Calculated density, formation energy and volume per atom for crystals of two elements

This entry gives density, formation energy and volume per atom for 13 crystals of two elements. The values come from rev-vdW-DF2 calculations in VASP.

| crystal | structure | density (g/cm³) | formation energy (eV/atom) | volume per atom (Å³) |
|---|---|---|---|---|
| NiRu5 | P-6m2 | 11.9 | 0.048 | 13.1 |
| CoTe2 | Pnnm | 8.0 | -0.201 | 21.7 |
| GaTe | rock salt | 6.4 | -0.231 | 25.5 |
| ZrTe5 | Cmcm | 6.0 | -0.483 | 33.5 |
| SiGe2 | I4/mmm | 5.2 | 0.423 | 18.6 |
| PdS2 | Pbca | 5.0 | -0.387 | 18.9 |
| AsS | P-3m1 | 4.3 | -0.171 | 20.7 |
| CoO2 | Fmmm | 4.0 | -0.499 | 12.4 |
| MnS2 | Fd-3m | 3.8 | -0.685 | 17.4 |
| BN | zinc blende | 3.5 | -1.373 | 5.9 |
| FeCl2 | C2/m | 3.4 | -0.815 | 20.6 |
| SiC | P6_3mc | 3.2 | -0.286 | 10.4 |
| H2O | P4_2nm | 1.6 | -1.028 | 6.1 |

Formation energy and density tend to rise together. Where the formation energy is higher, the density is mostly higher. An example that breaks the trend is SiGe2, whose formation energy of 0.423 eV/atom is higher than the -0.201 eV/atom of CoTe2, but whose density of 5.2 g/cm³ is lower than the 8.0 g/cm³ of CoTe2. AsS against ZrTe5 is likewise an exception. Formation energy: -0.171 eV/atom for AsS, -0.483 eV/atom for ZrTe5. Density: 4.3 g/cm³ for AsS, 6.0 g/cm³ for ZrTe5. So AsS has the higher formation energy but the lower density.